The values below are calculated, not measured. They give the volume per atom and density of 17 crystals of space group P6_3/mmc, from PBE runs in VASP. The mean atomic mass is not a calculated result. It follows from the formula.

\begin{tabular}{lrrr}
\hline
crystal & volume per atom (Å³) & density (g/cm³) & mean atomic mass (u) \\
\hline
CaH & 17.7 & 1.93 & 21 \\
Li3Y & 23.3 & 1.95 & 27 \\
RbMgH2 & 19.4 & 2.39 & 28 \\
PrBe3Si & 20.6 & 3.15 & 39 \\
CsVH3 & 18.6 & 3.34 & 37 \\
Y & 32.8 & 4.50 & 89 \\
ZrS3 & 17.1 & 4.55 & 47 \\
CaCrSe3 & 23.0 & 4.76 & 66 \\
As3O2 & 15.9 & 5.35 & 51 \\
Ga2SnO2 & 15.6 & 6.19 & 58 \\
BiAsS & 23.1 & 7.56 & 105 \\
BeTlMo & 17.5 & 9.81 & 103 \\
TlPdN & 17.1 & 10.53 & 108 \\
CoRu4 & 13.3 & 11.56 & 93 \\
Hf3B & 17.5 & 12.93 & 137 \\
Hf3C & 17.1 & 13.33 & 137 \\
Rh2Ir3 & 14.4 & 18.02 & 156 \\
\hline
\end{tabular}

Crystals with a higher density mostly have a higher mean atomic mass as well. There are exceptions. Y and As3O2 are a counterexample. With 5.35 g/cm³ against 4.50 g/cm³, As3O2 has the higher density. But its mean atomic mass is lower: 51 u, against 89 u for Y. Compared with As3O2, the crystal Y has heavier atoms. It is still less dense. The whole reason lies in the volume per atom, which is 32.8 Å³ for Y and only 15.9 Å³ for As3O2. Density is the mean atomic mass divided by that volume. Rh2Ir3 has the highest density in the table, 18.02 g/cm³. CaH has the lowest, 1.93 g/cm³.